## On the maximum zone-centre phonon frequency without LO shift and mean nearest-neighbour distance of crystals that contain tin

Calculations with LDA in CP2K yield the maximum zone-centre phonon frequency without LO shift and mean nearest-neighbour distance of 7 crystals that contain tin, which the table collects.

| crystal | structure | max. phonon at Γ, no LO shift (cm⁻¹) | mean nearest-neighbour distance (Å) |
|---|---|---|---|
| GeSnBi2Te5 | R3m | 170.2 | 2.9886 |
| SnBi2Te2Se2 | R3m | 166.0 | 2.9457 |
| ZrSnSe4 | P2/m | 247.8 | 2.6692 |
| SiSn | zinc blende | 357.8 | 2.5617 |
| Cu2ZnSnSe4 | I-42m | 231.1 | 2.4012 |
| Si3Sn | Fmm2 | 486.9 | 2.3926 |
| Zn2Sn3O5 | I4/mmm | 566.5 | 2.0565 |

Of the crystals in the table, GeSnBi2Te5 has the largest mean nearest-neighbour distance, 2.9886 Å, and Zn2Sn3O5 the smallest mean nearest-neighbour distance, 2.0565 Å. As a tendency, the maximum zone-centre phonon frequency without LO shift is lower in those crystals whose mean nearest-neighbour distance is larger. GeSnBi2Te5 and SnBi2Te2Se2 depart from this pattern. The mean nearest-neighbour distance is larger for GeSnBi2Te5 (2.9886 Å) than for SnBi2Te2Se2 (2.9457 Å), yet the maximum zone-centre phonon frequency without LO shift of GeSnBi2Te5, at 170.2 cm⁻¹, is higher than the 166.0 cm⁻¹ found for SnBi2Te2Se2. A nearly equal mean nearest-neighbour distance, 2.4012 Å for Cu2ZnSnSe4 and 2.3926 Å for Si3Sn, does not mean a similar maximum zone-centre phonon frequency without LO shift. The values are 231.1 cm⁻¹ and 486.9 cm⁻¹.